**Volume per atom, net spin moment per atom and density of crystals that contain hafnium**

Below are PBEsol values of volume per atom, net spin moment per atom and density for 13 crystals that contain hafnium, obtained with SIESTA 5.4.2.

| crystal | volume per atom (Å³) | net moment per atom (μB) | density (g/cm³) |
|---|---|---|---|
| Hf2TiNbO8 (I-4m2) | 10.20 | 0.083 | 8.49 |
| ZrHf2VO8 (C2/m) | 10.28 | 0.083 | 8.44 |
| HfV3O8 (C2/m) | 10.33 | 0.250 | 6.15 |
| HfV3O8 (P2/m) | 10.37 | 0.250 | 6.13 |
| HfVO4 (P-42_1m) | 11.00 | 0.167 | 7.38 |
| HfNb2VO8 (Pmmm) | 11.53 | 0.203 | 6.52 |
| HfTiV2O8 (P2) | 11.63 | 0.167 | 5.43 |
| HfTiVMoO8 (P2) | 12.12 | 0.223 | 5.72 |
| Hf2TiMoO8 (P2) | 12.91 | 0.165 | 6.74 |
| Hf2TiNbO8 (P2) | 13.07 | 0.054 | 6.62 |
| HfVSiC (R3m) | 13.34 | 0.107 | 8.38 |
| ZrHfMo2O8 (C222) | 13.38 | 0.294 | 6.10 |
| HfCoF6 (Fm-3m) | 15.95 | 0.375 | 4.57 |

Among these crystals, HfCoF6 shows the largest net spin moment per atom and Hf2TiNbO8 (P2) the smallest, with 0.375 μB and 0.054 μB. Net spin moment per atom and density tend to move in opposite directions across the table. Counter to this, the density of HfV3O8 (C2/m) (6.15 g/cm³) is higher than that of HfTiV2O8 (5.43 g/cm³), although HfV3O8 (C2/m) has the larger net spin moment per atom (0.250 μB against 0.167 μB). The 3 crystals that contain niobium have a mean net spin moment per atom of 0.113 μB, against 0.208 μB for the rest.

Whether every one of these crystals can be made is not shown by these calculations. Some exist only on paper.